Calculations with PBE+D3 in SIESTA 5.4.2 give the density and effective hole mass of 13 crystals that contain tin, collected in the table.

```
crystal              density (g/cm³)  hole mass (mₑ)
K2SnPbBr6 (P4/mmm)             3.661           0.088
Cs2SnPbBr5Cl (Amm2)            4.347           0.097
Cs2CdSnBr5Cl (Amm2)            4.344           0.236
Cs2BaSnBr5Cl (Amm2)            3.802           0.306
Mg2SiSnP4 (I-4)                2.866           0.388
SnPbP2 (R3m)                   5.052           0.414
CdSnO2 (P4mm)                  6.295           0.759
SrCaSn2O6 (Fm-3m)              5.561           1.054
Si3SnO8 (P2)                   5.130           1.317
Mg3Si2SnN6 (P31m)              3.833           1.372
Mg2Zn4CdSnO8 (P1)              5.164           1.875
MgZnSn2O6 (R3)                 5.926           2.188
SrSnO3 (Pnma)                  6.105           2.215
```

In most cases, the density is higher where the effective hole mass is larger. Mg2Zn4CdSnO8 departs from this trend: its effective hole mass of 1.875 mₑ exceeds the 0.759 mₑ of CdSnO2, yet its density of 5.164 g/cm³ is lower than the 6.295 g/cm³ of CdSnO2. For the 6 crystals that contain oxygen, the density averages 5.697 g/cm³, compared with 3.986 g/cm³ for the rest. The calculations leave open whether every crystal listed can be made. A number of them have not been realised outside computation.